## Crystals of space group Cmcm: maximum zone-centre phonon frequency without LO shift, formation energy and band gap

The table lists the maximum zone-centre phonon frequency without LO shift, formation energy and band gap of 7 crystals of space group Cmcm, calculated with PBE+D3(BJ) in the unnamed code. No calculation is needed for the mean atomic mass, which follows from the formula.

```
crystal  max. phonon at Γ, no LO shift (cm⁻¹)  formation energy (eV/atom)  mean atomic mass (u)  band gap (eV)
SiPbO3                                  709.5                     −1.8572                  56.7           0.73
ZrI5                                    199.8                     −0.9520                 121.0           0.00
SnPbO3                                  601.9                     −1.4695                  74.8           1.87
PbGeO3                                  623.6                     −1.3816                  65.6           1.61
K2AuF5                                  563.4                     −1.9405                  46.3           0.76
AuO2                                    602.4                      0.2438                  76.3           0.00
ZrP5                                    503.0                     −0.4958                  41.0           0.00
```

Formation energy and band gap mostly run opposite: a higher formation energy usually means a smaller band gap. SnPbO3 and K2AuF5 go against this. SnPbO3 has the higher formation energy (−1.4695 eV/atom against −1.9405 eV/atom), yet its band gap is larger: 1.87 eV against 0.76 eV. Mean band gap: 1.40 eV for the 3 crystals that contain lead, 0.19 eV for the rest.